The table below collects the calculated density, lattice parameter a and formation energy of 9 crystals of space group I-42m, obtained with SevenNet-l3i5+D3(BJ) in SevenNet. Unlike the other columns, the mean atomic mass comes from the formula, not from the calculations.

| crystal | density (g/cm³) | mean atomic mass (u) | a (Å) | formation energy (eV/atom) |
|---|---|---|---|---|
| CaHf2PbO6 | 8.7 | 70 | 5.681 | −3.04 |
| ZrHf2TiSe8 | 6.8 | 94 | 6.454 | −1.04 |
| LuScAl2O6 | 6.4 | 37 | 5.124 | −3.29 |
| CaZr2PbO6 | 6.3 | 53 | 5.734 | −2.87 |
| CaTi2PbO6 | 6.2 | 44 | 5.453 | −2.78 |
| Cs3TaO8 | 5.1 | 59 | 7.452 | −1.50 |
| YScAl2O6 | 4.8 | 28 | 5.147 | −3.28 |
| Rb3TaO8 | 4.6 | 47 | 7.110 | −1.49 |
| Y2ScInF12 | 3.0 | 35 | 6.028 | −3.69 |

Between Y2ScInF12 and ZrHf2TiSe8 lies the full spread in formation energy, from −3.69 eV/atom to −1.04 eV/atom. Broadly, the formation energy and the mean atomic mass move in the same direction: the higher the one, the higher the other, with some exceptions.

For Rb3TaO8, the formation energy of −1.49 eV/atom exceeds the −3.04 eV/atom of CaHf2PbO6, yet its mean atomic mass is lower, 47 u against 70 u, contrary to the trend. Averaged over the 3 crystals that contain scandium, the formation energy comes to −3.42 eV/atom, while the others average −2.12 eV/atom. Down the series CaTi2PbO6 −2.78 eV/atom, CaZr2PbO6 −2.87 eV/atom, CaHf2PbO6 −3.04 eV/atom, the formation energy falls at each step.